The table lists the lattice parameter a and density of states near the Fermi level of 7 crystals of space group Im-3m, calculated with r2SCAN+rVV10 in the unnamed code. The mean atomic mass is not a calculated result but follows from the formula.

```
crystal,a (Å),DOS within 0.2 eV of the Fermi level (states/eV per atom),mean atomic mass (u)
Fe4Co3Ni,5.6578,0.8,57.4
TiNi4Ge3,5.8290,0.7,62.6
Fe4Co3Pd,5.7740,0.7,63.3
InNi4Ge3,5.9443,0.4,70.9
MnFe4Co3,5.6760,0.4,56.9
GaNi4Ge3,5.8105,0.4,65.3
AlNi4Ge3,5.7895,0.4,60.0
```

In most pairs, the crystal with the higher mean atomic mass also has the larger lattice parameter a. Compare Fe4Co3Ni with MnFe4Co3: the mean atomic mass is 57.4 u against 56.9 u, while the lattice parameter a is 5.6578 Å against 5.6760 Å, so Fe4Co3Ni has the smaller lattice parameter a despite the higher mean atomic mass.

The lattice parameter a increases step by step along AlNi4Ge3 5.7895 Å, GaNi4Ge3 5.8105 Å, InNi4Ge3 5.9443 Å, where only one element changes down a group. The 4 crystals that contain germanium have a mean lattice parameter a of 5.8433 Å, the others one of 5.7026 Å.